Outward shift of the neighbours and maximum atomic spin moment of point defects in crystals that contain cobalt from calculation

For this numerical experiment the outward shift of the neighbours and maximum atomic spin moment of 9 point defects in crystals that contain cobalt were calculated with PBEsol, using VASP, and the results are collected in the following table.

| crystal | crystal structure | defect | mean outward shift of neighbours (Å) | max. spin moment of an atom (μB) |
|---|---|---|---|---|
| TiNbCo4 | F-43m | Nb vacancy, cell of 23 atoms | -0.05 | 0.001 |
| FeCo3 | Cu3Au type | Fe vacancy, cell of 31 atoms | -0.05 | 2.551 |
| CoNi2Si6 | P-3m1 | Co-on-Si antisite (next to 3 Co, 1 Ni and 6 Si), cell of 36 atoms | -0.01 | 1.121 |
| AlCo | CsCl type | Co-on-Al antisite, cell of 32 atoms | -0.01 | 1.508 |
| Co23B6 | Fm-3m | B-on-Co antisite (next to 3 B), cell of 29 atoms | 0.00 | 1.933 |
| Fe2CoNi | P4/mmm | Ni-on-Co antisite, cell of 32 atoms | 0.00 | 2.673 |
| CoNiPt | I4mm | Ni-on-Co antisite, cell of 27 atoms | 0.02 | 1.828 |
| LiCo3O6 | C2/m | Co vacancy (site 1 of 2), cell of 29 atoms | 0.13 | 0.833 |
| Al2Co | CdI2 type | Al-on-Co antisite, cell of 27 atoms | 0.17 | 0.001 |

No evident connection between the outward shift of the neighbours and the maximum atomic spin moment can be read from the table.